Calculated longitudinal speed of sound and bulk modulus of crystals that contain oxygen

We start with 11 crystals that contain oxygen. Their longitudinal speed of sound and bulk modulus were calculated with MACE-MPA-0 in MACE 0.3.16, and the table shows the results.

| crystal | structure | longitudinal speed of sound (km/s) | bulk modulus (GPa) |
|---|---|---|---|
| Sr3PbO | Pm-3m | 3.937 | 44.63 |
| HgO | wurtzite | 3.075 | 81.78 |
| V2MnCdO7 | C2 | 5.605 | 90.33 |
| LaCuPO | R-3m | 5.459 | 113.30 |
| MgZrO3 | R-3 | 7.170 | 139.46 |
| BaSrZrSnO6 | P4/nmm | 6.498 | 141.97 |
| Sr2VAsO6 | P4/mmm | 6.724 | 142.36 |
| LiTa2AgO6 | R-3 | 5.626 | 146.10 |
| BaTaAlPbO6 | F-43m | 5.770 | 163.09 |
| La4ZrHf3O14 | R-3m | 6.221 | 169.75 |
| SiGe2SnO8 | C2/m | 8.017 | 212.21 |

A higher longitudinal speed of sound and a higher bulk modulus tend to go together in these crystals, even if not every crystal fits the pattern. MgZrO3 and BaTaAlPbO6 are an example that does not fit. Although the longitudinal speed of sound of MgZrO3 is higher (7.170 km/s, versus 5.770 km/s for BaTaAlPbO6), its bulk modulus is lower (139.46 GPa, versus 163.09 GPa). Of all the crystals in the table, SiGe2SnO8 has the highest longitudinal speed of sound, at 8.017 km/s, and HgO the lowest longitudinal speed of sound, at 3.075 km/s.